Computed mean nearest-neighbour distance, minimum direct gap and density for crystals of two elements

The table lists 11 crystals of two elements with their mean nearest-neighbour distance, minimum direct gap and density. All values were calculated with optB86b-vdW in VASP 6.6.1.

| crystal | structure | mean nearest-neighbour distance (Å) | minimum direct gap (eV) | density (g/cm³) |
|---|---|---|---|---|
| SiGe2 | P-3m1 | 2.4131 | 0.60 | 4.3 |
| SnC | wurtzite | 2.1892 | 0.83 | 6.7 |
| WO3 | P6/mmm | 1.9131 | 1.25 | 6.3 |
| SiC | wurtzite | 1.8904 | 3.98 | 3.2 |
| Sb2Te3 | P-3m1 | 3.0489 | 0.17 | 6.2 |
| MoN2 | P6_3/mmc | 1.6199 | 1.29 | 7.3 |
| TiO2 | P4_2/mnm | 1.9563 | 1.78 | 4.2 |
| HgS | P3_221 | 2.4205 | 1.19 | 8.0 |
| TiO2 | I4_1/amd | 1.9398 | 2.40 | 3.8 |
| MoS2 | P6_3/mmc | 2.4073 | 1.68 | 5.0 |
| KBr | CsCl type | 3.4173 | 4.36 | 3.2 |

The minimum direct gap is largest for KBr (4.36 eV) and smallest for Sb2Te3 (0.17 eV). In general, a larger minimum direct gap goes with a lower density. MoN2 and SiGe2 go against this. MoN2 has a larger minimum direct gap (1.29 eV against 0.60 eV), yet its density is higher (7.3 g/cm³ against 4.3 g/cm³).